Comparison of point defects in crystals that contain selenium by density of states near the Fermi level and distance to the site's neighbours

Below are 11 point defects in crystals that contain selenium with their density of states near the Fermi level and distance to the site's neighbours, each calculated in VASP using PBE+D3(BJ).

```
crystal      crystal structure                                                                 defect  DOS within 0.4 eV of the Fermi level (states/eV per atom)  mean distance to neighbours (Å)
TaWSe4                   P-6m2                                              I-doped, cell of 24 atoms                                                      0.341                            2.746
ReMo3Se8                  Pmm2                                             In-doped, cell of 24 atoms                                                      0.548                            2.677
Hf4Te3Se3S2               P3m1                                             Bi-doped, cell of 36 atoms                                                      0.292                            2.928
NbMoSe2S2                P-6m2                                                               12.5% Cl                                                      0.333                            2.457
NbWSe2S2                 P-6m2                                                               11.1% Sb                                                      0.447                            2.686
TaSe2                CdI2 type                         25% Al, −3% biaxial strain in the (0001) plane                                                      0.301                            2.513
TaW3Se8                   Pmm2                                                               12.5% Bi                                                      0.252                            2.997
HfMoSe4                  P-3m1                                                               12.5% Sb                                                      0.247                            3.068
TaSnSe4                  P-3m1                                             Al-doped, cell of 24 atoms                                                      0.391                            2.549
Hf5Te4Se6                 P3m1                                                                 20% In                                                      0.258                            2.928
Sn2TeSeS2                 P3m1  Bi-doped, −0.75% biaxial strain in the (0001) plane, cell of 24 atoms                                                      0.278                            2.978
```

As a rule, where the density of states near the Fermi level is higher, the distance to the site's neighbours is smaller. Not every pair follows the rule. The density of states near the Fermi level of In-doped ReMo3Se8 is higher than that of NbMoSe2S2 with 12.5% Cl, 0.548 states/eV per atom against 0.333 states/eV per atom, yet its distance to the site's neighbours, 2.677 Å, is larger than that of NbMoSe2S2 with 12.5% Cl, 2.457 Å. Of the crystals listed, 3 contain hafnium. Their mean distance to the site's neighbours is 2.975 Å, that of the others 2.700 Å. The distance to the site's neighbours ranges from 2.457 Å for NbMoSe2S2 with 12.5% Cl to 3.068 Å for HfMoSe4 with 12.5% Sb.